Here we turn to 12 films with (010) faces. Their surface energy, electron affinity and minimum direct gap, as listed in the table, come from calculations with PBEsol performed in GPAW 26.7.0.

| crystal | crystal structure | film | surface energy (J/m²) | electron affinity (eV) | minimum direct gap (eV) |
|---|---|---|---|---|---|
| Ga3InAs4(010) | Cm | 6.1 Å | 0.586 | 4.468 | 0.9 |
| AlBP2(010) | Cm | 6.6 Å | 1.028 | 4.403 | 0.9 |
| Si2P2S(010) | Cmc2_1 | 12.5 Å | 0.745 | 4.379 | 1.3 |
| Ga2HgSe2(010) | C2/m | 9.3 Å | 0.516 | 4.168 | 0.8 |
| Al3InN4(010) | Cm | 4.8 Å | 2.064 | 4.138 | 1.2 |
| Si2GeC(010) | Cm | 3.4 Å | 0.665 | 4.085 | 0.9 |
| CaZnF4(010) | Cmmm | 7.1 Å | 0.434 | 3.266 | 4.8 |
| ZrTiO4(010) | P2/c | 11.0 Å | 1.591 | 3.052 | 2.8 |
| Ti2N2O(010) | Cmc2_1 | 9.0 Å | 1.421 | 2.632 | 2.1 |
| SrCl2(010) | Pnnm | 6.6 Å | 0.303 | 2.415 | 5.1 |
| ZrO2(010) | P2_1/c | 5.2 Å | 2.426 | 1.561 | 2.2 |
| Rb2K3Cl5(010) | C2/m | 8.0 Å | 0.201 | 1.245 | 4.2 |

Across these crystals, minimum direct gap and surface energy appear to vary independently of one another. Taken together, the 3 crystals that contain oxygen reach a mean surface energy of 1.813 J/m². For the remaining crystals the mean is 0.727 J/m².